This table holds calculated volume per atom and Poisson's ratio for 13 crystals of space group C2. The calculations used PET-MAD-S 1.6 as implemented in UPET.

\begin{tabular}{lrr}
\hline
crystal & volume per atom (Å³) & Poisson's ratio \\
\hline
Cu4SiSn3P8 & 20.2 & 0.372 \\
CaMgZn2Sn2Se8 & 28.7 & 0.313 \\
Ga4N3F3 & 10.7 & 0.301 \\
Ga4P3F3 & 17.0 & 0.281 \\
AlGa2In4As7 & 25.9 & 0.273 \\
Ga4As3F3 & 18.7 & 0.272 \\
Si3Ge5Pb2 & 25.0 & 0.258 \\
Ga3In2As5 & 24.9 & 0.258 \\
ZnGa4CdSe8 & 25.2 & 0.251 \\
Ta4As3P & 16.9 & 0.249 \\
Zn2GaIn3Te8 & 33.2 & 0.236 \\
Zn2Ga3InTe8 & 31.4 & 0.228 \\
TiTaSi2Ge2 & 15.0 & 0.197 \\
\hline
\end{tabular}

The highest Poisson's ratio belongs to Cu4SiSn3P8, at 0.372. The lowest Poisson's ratio belongs to TiTaSi2Ge2, at 0.197. In this set, the volume per atom is no guide to the Poisson's ratio. Of the listed crystals, 3 contain phosphorus. Their mean Poisson's ratio is 0.301, against 0.259 for the remainder. Down the group, in the series Ga4N3F3 0.301, Ga4P3F3 0.281, Ga4As3F3 0.272, the Poisson's ratio decreases step by step.

Whether each crystal can actually be made is not settled by these calculations. Some are known only on paper.